We report the work function and density of states near the Fermi level of 7 films with (0001) faces, calculated at the revPBE level with Quantum ESPRESSO. All structures had been optimised with PBEsol before the present calculations.

| crystal | crystal structure | film | work function (eV) | DOS within 0.2 eV of the Fermi level (states/eV per atom) |
|---|---|---|---|---|
| LaCd2Au9(0001) | – | 7 Å, Cd at the surface | 4.4 | 0.290 |
| TaSiAs(0001) | – | 9 Å, As at the surface | 4.2 | 0.320 |
| TaSi2(0001) | – | 9 Å, Si at the surface | 4.1 | 0.770 |
| TaAlSi(0001) | – | 9 Å, Al at the surface | 4.1 | 0.539 |
| TaSiSn(0001) | – | 9 Å, Sn at the surface | 3.7 | 0.695 |
| LaAu3(0001) | – | 7 Å, La at the surface | 3.5 | 0.351 |
| Li2AgP(0001) | P6_3/mmc | 19.0 Å | 1.8 | 0.071 |

Of the crystals considered, TaSi2(0001) has the highest density of states near the Fermi level, at 0.770 states/eV per atom, whereas Li2AgP(0001) has the lowest, at 0.071 states/eV per atom. The data provide no clear evidence of a correlation between the work function and the density of states near the Fermi level. The mean density of states near the Fermi level is 0.581 states/eV per atom for the 4 crystals that contain tantalum and 0.237 states/eV per atom for all others.